Crystals that contain antimony, estimated Vickers hardness and elastic constant C13

The table lists estimated Vickers hardness and elastic constant C13 for 17 crystals that contain antimony, all computed with SevenNet-0 in SevenNet.

```
crystal,estimated Vickers hardness (GPa),C13 (GPa)
B2SbAs (P-4m2),7.68,98.4
B6Sb5As (P3m1),6.64,79.4
InB3Sb2P2 (R3m),4.20,63.4
Al3SbAs2 (I-4m2),3.75,48.5
Al2Ga4Sb3P3 (P-4m2),3.15,46.5
AlGa2SbP2 (P3m1),3.65,45.1
Ga2SbP (P-4m2),2.95,43.3
Al2Ga3Sb2As3 (I-4m2),3.05,40.3
Al2Ga5SbAs6 (R3m),3.60,35.2
AlGa2SbAs2 (P3m1),3.36,34.0
AlGa4SbAs4 (R3m),3.40,33.5
Al2In4Sb5P (P3m1),1.89,33.4
GaAlSb2 (R3m),2.54,32.3
Al2Ga5Sb4As3 (R3m),2.92,31.3
Ga3SbAs2 (P3m1),2.82,30.8
In3SbAs2 (P3m1),2.03,30.1
In3SbAsP (P3m1),2.07,29.1
```

The highest estimated Vickers hardness belongs to B2SbAs (7.68 GPa) and the lowest to Al2In4Sb5P (1.89 GPa). Crystals with a higher estimated Vickers hardness mostly have a higher elastic constant C13 too. AlGa4SbAs4 breaks the pattern relative to Ga2SbP, with a higher estimated Vickers hardness (3.40 GPa vs 2.95 GPa) but a lower elastic constant C13 (33.5 GPa vs 43.3 GPa). Al2Ga5SbAs6 is likewise an exception. Compared with Al2Ga4Sb3P3, it has the higher estimated Vickers hardness (3.60 GPa against 3.15 GPa), while its elastic constant C13 (35.2 GPa) is lower than that of Al2Ga4Sb3P3 (46.5 GPa).